### Comparing density of states near the Fermi level and work function across films with (111) faces

We used GPAW 26.7.0 with LDA to calculate the density of states near the Fermi level and work function of 7 films with (111) faces. The table shows what came out. The geometries were relaxed first, using PBEsol, and then kept fixed for these calculations.

| crystal | crystal structure | film | DOS within 0.2 eV of the Fermi level (states/eV per atom) | work function (eV) |
|---|---|---|---|---|
| Ni(111) | fcc | 18.0 Å | 1.752 | 5.48 |
| NiSi2(111) | fluorite | 15.6 Å | 0.327 | 4.76 |
| TaCo2Si3(111) | – | 12 Å, Ta at the surface | 0.345 | 3.97 |
| Cu(111) | fcc | 4.1 Å | 0.347 | 5.11 |
| LaB6(111) | Pm-3m | 11.9 Å | 0.125 | 4.28 |
| CoSi2(111) | fluorite | 12.3 Å | 0.517 | 5.14 |
| Rh3Ir2(111) | – | 11 Å, Ir at the surface | 1.316 | 5.92 |

Most of the time, the crystals whose density of states near the Fermi level is higher are also the ones whose work function is larger. This does not hold for Ni(111) and Rh3Ir2(111), though: the density of states near the Fermi level of Ni(111) is higher (1.752 states/eV per atom compared with 1.316 states/eV per atom), yet its work function is smaller than that of Rh3Ir2(111) (5.48 eV compared with 5.92 eV).